**Crystals that contain aluminium: density, volume per atom and formation energy**

This entry covers 6 crystals that contain aluminium. Their density, volume per atom and formation energy were calculated with PBE, using CP2K. The mean atomic mass is given for reference. It follows from the formula alone.

\begin{tabular}{lrrrrr}
\hline
crystal & structure & density (g/cm³) & volume per atom (Å³) & formation energy (eV/atom) & mean atomic mass (u) \\
\hline
Sc5Al2Sb7 & C2/m & 5.3 & 25.5 & -0.614 & 81 \\
AlIn3SbN3 & Pmm2 & 5.9 & 18.8 & 0.069 & 67 \\
Ti4AlSi4Ge3 & C2 & 5.0 & 15.2 & -0.440 & 46 \\
Al3NiAgIr & P4mm & 8.6 & 14.2 & -0.521 & 73 \\
Sc3Al2N5 & I4/mmm & 4.1 & 10.4 & -1.629 & 26 \\
ScAlGaN3 & P3m1 & 5.1 & 9.9 & -0.995 & 31 \\
\hline
\end{tabular}

In this table, the mean atomic mass tends to be higher where the density is higher. AlIn3SbN3 has a higher density than Sc5Al2Sb7, at 5.9 g/cm³ against 5.3 g/cm³. Yet its mean atomic mass is lower, at 67 u against 81 u. Sc5Al2Sb7 has heavier atoms, yet it is less dense than AlIn3SbN3. Its atoms take up more room, 25.5 Å³ per atom against 18.8 Å³. Density is mean atomic mass over volume per atom, so this accounts for the difference. Split the table into the 3 crystals that contain scandium and the rest. The mean density is 4.8 g/cm³ for the first group and 6.5 g/cm³ for the second. The highest density here is 8.6 g/cm³, for Al3NiAgIr. The lowest is 4.1 g/cm³, for Sc3Al2N5.

Volumes from PBE tend to be slightly too large. The densities are then slightly too low.